The table brings together 15 films with (10-10) faces that contain oxygen and their mean nearest-neighbour distance, ionisation energy, electron affinity and minimum direct gap, every figure the result of a calculation with PBEsol, run in VASP 6.6.1.

```
crystal           crystal structure                     film  mean nearest-neighbour distance (Å)  ionisation energy (eV)  electron affinity (eV)  minimum direct gap (eV)
ZnO(10-10)                        –    8 Å, O at the surface                                 1.90                    5.85                    4.87                     0.98
ScGa2InO6(10-10)              P-3m1                    5.7 Å                                 1.94                    6.72                    4.60                     2.16
MgCdO2(10-10)                  R-3m                    3.6 Å                                 2.09                    4.99                    4.52                     0.47
CuScO2(10-10)                  R-3m                    5.5 Å                                 1.82                    5.36                    4.47                     0.90
Zn3Te2O(10-10)                    –   11 Å, O at the surface                                 2.30                    5.06                    4.44                     0.62
GaSiO3(10-10)                 P-31m                    8.1 Å                                 1.74                    7.43                    4.37                     3.06
AlInO3(10-10)              P6_3/mmc                   11.3 Å                                 1.91                    5.62                    4.32                     1.41
MgZnO2(10-10)                  R-3m                    3.5 Å                                 1.98                    5.46                    4.00                     1.48
Mg4CdO5(10-10)                    –  14 Å, Cd at the surface                                 1.98                    5.50                    3.99                     1.51
ScAl2InO6(10-10)              P-3m1                   11.2 Å                                 1.90                    5.77                    3.88                     1.94
Sc2GaInO6(10-10)              P-3m1                   11.7 Å                                 2.02                    5.41                    3.40                     2.12
HfSiO4(10-10)                P6_3mc                    5.1 Å                                 1.69                    7.68                    3.04                     4.64
YAuO2(10-10)               P6_3/mmc                    9.2 Å                                 2.05                    5.39                    2.80                     2.68
MgO(10-10)                 wurtzite                    8.6 Å                                 1.92                    5.50                    2.63                     3.01
BeO(10-10)                 wurtzite                   11.7 Å                                 1.60                    7.10                    1.33                     5.86
```

HfSiO4(10-10) has the highest ionisation energy in the table, 7.68 eV, and MgCdO2(10-10) the lowest ionisation energy, 4.99 eV. The ionisation energy and the mean nearest-neighbour distance pull in opposite directions for most of these crystals, a higher ionisation energy generally coming with a smaller mean nearest-neighbour distance.

The trend is not without exceptions. The ionisation energy of ScGa2InO6(10-10) is higher than that of CuScO2(10-10), 6.72 eV compared with 5.36 eV, but the mean nearest-neighbour distance of ScGa2InO6(10-10) is larger: 1.94 Å against 1.82 Å. If the table is split in two, the 4 crystals that contain magnesium average 5.36 eV in ionisation energy, while the remaining ones average 6.13 eV.